Using VASP 6.6.1 with r2SCAN, we calculated the maximum shift of a host atom and outward shift of the neighbours of 11 point defects in crystals that contain antimony. The table summarizes the values.

| crystal | crystal structure | defect | max. shift of a host atom (Å) | mean outward shift of neighbours (Å) |
|---|---|---|---|---|
| In3SbAsP | Imm2 | P vacancy, cell of 29 atoms | 0.53 | −0.3 |
| AlGaInSb2As | Pm | Sb-on-Ga antisite (site 1 of 2), cell of 24 atoms | 0.38 | 0.2 |
| In2SbAs | P-4m2 | As vacancy, cell of 31 atoms | 0.31 | −0.3 |
| RuSb2 | Pnnm | Sb vacancy, cell of 23 atoms | 0.30 | 0.1 |
| Al3Ga2Sb5 | R3m | Al vacancy (site 1 of 3), cell of 29 atoms | 0.27 | −0.3 |
| Ga5SbAs2P2 | R3m | Sb-on-As antisite (site 1 of 2), cell of 30 atoms | 0.18 | 0.1 |
| Al3SbAsP | P3m1 | Al-on-Sb antisite, cell of 24 atoms | 0.11 | 0.0 |
| Al2GaIn3Sb6 | P3m1 | In-on-Sb antisite (next to 4 Al), cell of 36 atoms | 0.08 | 0.0 |
| Al4SbAs2P | Pm | As-on-P antisite, cell of 32 atoms | 0.06 | 0.1 |
| Al3SbAs2 | I-4m2 | Al vacancy (next to 4 As), cell of 53 atoms | 0.06 | 0.0 |
| InTlSb4 | P6/mmm | In-on-Tl antisite, cell of 36 atoms | 0.06 | 0.0 |

No consistent pattern links the outward shift of the neighbours to the maximum shift of a host atom here.